The table below lists effective electron mass and maximum zone-centre phonon frequency without LO shift for 11 crystals of three elements. All values are calculated, using TPSS in VASP 6.6.1.

| crystal | structure | electron mass (mₑ) | max. phonon at Γ, no LO shift (cm⁻¹) |
|---|---|---|---|
| HfSnO3 | cubic perovskite | 0.24 | 594.8 |
| YAlN2 | R-3m | 0.31 | 618.6 |
| Al2SbAs | P-4m2 | 0.15 | 353.9 |
| ZrGeO4 | P-4m2 | 0.24 | 698.6 |
| TaFeSb | half-Heusler | 0.34 | 278.6 |
| YGaN2 | R-3m | 0.41 | 578.3 |
| Mg4HfN4 | P-43m | 0.33 | 665.1 |
| KPbF3 | cubic perovskite | 0.76 | 192.2 |
| Al4SbAs3 | P-43m | 0.17 | 382.6 |
| SnSiO4 | Pc | 0.64 | 1070.7 |
| Al2SbAs | R3m | 0.11 | 351.3 |

Sorting by effective electron mass doesn't put the maximum zone-centre phonon frequencies without LO shift in any clear order. The maximum zone-centre phonon frequency without LO shift ranges from 192.2 cm⁻¹ for KPbF3 to 1070.7 cm⁻¹ for SnSiO4.